Crystals of space group I-4m2 that contain sulfur: effective hole mass and lattice parameter a

The 6 crystals of space group I-4m2 that contain sulfur in the table come with their effective hole mass and lattice parameter a. These are PBE results from GPAW 26.7.0.

\begin{tabular}{lrr}
\hline
crystal & hole mass (mₑ) & a (Å) \\
\hline
Sc2GeS4 & 0.222 & 5.25 \\
Zn3Te2S & 0.213 & 4.20 \\
Zn2HgSe2S & 0.126 & 4.08 \\
Zn2CdSe2S & 0.237 & 4.07 \\
MgZn2Se2S & 0.360 & 4.04 \\
MgZn2SeS2 & 0.418 & 3.98 \\
\hline
\end{tabular}

Where the effective hole mass is larger, the lattice parameter a is usually smaller. Sc2GeS4 and Zn2HgSe2S go against this tendency. Sc2GeS4 has the larger effective hole mass (0.222 mₑ against 0.126 mₑ), but its lattice parameter a is larger (5.25 Å against 4.08 Å). The lattice parameter a ranges from 3.98 Å for MgZn2SeS2 to 5.25 Å for Sc2GeS4.